# Table of Young's modulus, bulk modulus and formation energy: crystals that contain ruthenium

The table lists 6 crystals that contain ruthenium with their Young's modulus, bulk modulus and formation energy, all calculated with PBE in GPAW.

```
crystal   structure  Young's modulus (GPa)  bulk modulus (GPa)  formation energy (eV/atom)
Al2CoRu      P4/mmm                 272.81              188.18                      -0.598
Ga2CoRu      P4/mmm                 226.07              191.01                      -0.273
RuGe          P2_13                 208.48              173.03                      -0.268
V2RuW       Heusler                 300.91              249.18                      -0.186
Co3Ru    Cu3Au type                 310.29              217.00                       0.164
PdRu3    Cu3Au type                 398.93              272.01                       0.231
```

The formation energy is highest for PdRu3 (0.231 eV/atom) and lowest for Al2CoRu (-0.598 eV/atom). The Young's modulus and the formation energy tend to go together. A higher Young's modulus usually comes with a higher formation energy. This does not hold for Al2CoRu against RuGe. With 272.81 GPa its Young's modulus is higher than the 208.48 GPa of RuGe, but its formation energy is lower: -0.598 eV/atom compared with -0.268 eV/atom.